Calculated density and mean nearest-neighbour distance of crystals of space group R3

The following table contains density and mean nearest-neighbour distance for 10 crystals of space group R3. The values were calculated with MACE at the MACE-MPA-0+D3(BJ) level. The mean atomic mass given in the table is derived from the formula, not from the calculations.

<table>
<tr><th>crystal</th><th>mean atomic mass (u)</th><th>density (g/cm³)</th><th>mean nearest-neighbour distance (Å)</th></tr>
<tr><td>Ga3InO6</td><td>42.00</td><td>6.6</td><td>1.9620</td></tr>
<tr><td>TiCd2SnO6</td><td>48.74</td><td>6.4</td><td>2.0316</td></tr>
<tr><td>Al2GaInO6</td><td>33.45</td><td>5.7</td><td>1.9109</td></tr>
<tr><td>Al2GaInSe6</td><td>71.23</td><td>5.5</td><td>2.5321</td></tr>
<tr><td>MgZnSiSnO6</td><td>33.25</td><td>5.4</td><td>1.8875</td></tr>
<tr><td>Cd2AsPSe6</td><td>80.45</td><td>5.3</td><td>2.3837</td></tr>
<tr><td>SbAsI6</td><td>119.76</td><td>5.3</td><td>2.8838</td></tr>
<tr><td>Mg2TiSnO6</td><td>31.12</td><td>4.7</td><td>1.9822</td></tr>
<tr><td>InB2P3</td><td>38.23</td><td>4.1</td><td>2.0659</td></tr>
<tr><td>Al2GaInS6</td><td>43.09</td><td>3.9</td><td>2.3904</td></tr>
</table>

The mean nearest-neighbour distance is mostly larger where the mean atomic mass is higher. This tendency is not followed by Al2GaInO6 and Mg2TiSnO6. Although Al2GaInO6 has the higher mean atomic mass (33.45 u against 31.12 u), its mean nearest-neighbour distance is smaller (1.9109 Å against 1.9822 Å).

The series Al2GaInO6 1.9109 Å, Al2GaInS6 2.3904 Å, Al2GaInSe6 2.5321 Å differs only in one element, taken successively further down its group. The mean nearest-neighbour distance increases at every step. The mean nearest-neighbour distance ranges from 1.8875 Å for MgZnSiSnO6 to 2.8838 Å for SbAsI6.